Results for crystals that contain gallium: minimum optical phonon frequency, maximum zone-centre phonon frequency without LO shift, density and volume per atom

For each of 16 crystals that contain gallium, the table lists the minimum optical phonon frequency, maximum zone-centre phonon frequency without LO shift, density and volume per atom. These are computed values, obtained with PET-OMat-S as implemented in UPET.

| crystal | structure | min. optical phonon at Γ (cm⁻¹) | max. phonon at Γ, no LO shift (cm⁻¹) | density (g/cm³) | volume per atom (Å³) |
|---|---|---|---|---|---|
| YGaN2 | R-3m | 76.5 | 558 | 6.34 | 12.220 |
| GaInN2 | Cm | 89.7 | 639 | 6.41 | 13.763 |
| AlGa2PN2 | I-4m2 | 115.2 | 590 | 4.48 | 13.934 |
| GaRu2Bi | P2_1 | 60.9 | 229 | 11.69 | 17.081 |
| Al2Ga | CdI2 type | 60.4 | 270 | 4.00 | 17.097 |
| GaCdGeH | P3m1 | -154.1 | 1297 | 5.65 | 18.790 |
| GaSbAsN | I2_12_12_1 | -76.5 | 595 | 5.74 | 20.286 |
| AlGa2P3 | P3m1 | 73.3 | 431 | 3.44 | 20.869 |
| Y2GaP3 | P-6m2 | -41.3 | 287 | 4.40 | 21.414 |
| Ga3AlAs4 | Amm2 | 56.6 | 349 | 4.68 | 23.747 |
| GaCuHg2Se3S | Cm | 31.4 | 282 | 6.54 | 25.482 |
| Al3GaSb2As2 | Pm | 52.7 | 338 | 4.22 | 26.771 |
| Ga4In2Sb3As3 | P3m1 | 27.6 | 236 | 5.26 | 28.889 |
| Al2GaSb3 | Imm2 | 62.1 | 306 | 4.49 | 30.169 |
| GaInSb2 | P3m1 | 32.0 | 190 | 5.33 | 33.356 |
| NaGa2AgTe4 | I-4 | 25.1 | 195 | 4.84 | 33.515 |

In this table, the volume per atom and the density show no clear relation. We compute the density as the mean atomic mass divided by the volume per atom. The units are u for the mass and Å³ for the volume, and the factor 1.6605 turns the result into g/cm³. The density ranges from 3.44 g/cm³ for AlGa2P3 to 11.69 g/cm³ for GaRu2Bi. Averaged over the 6 crystals that contain aluminium, the density is 4.22 g/cm³. The remaining crystals give a mean of 6.22 g/cm³.

Read the phonon frequencies in the table with care. A negative value denotes an imaginary frequency, and this tells us that the structure is not stable in this form. These calculations say nothing about whether all of the crystals can be made, and several of them exist only on paper.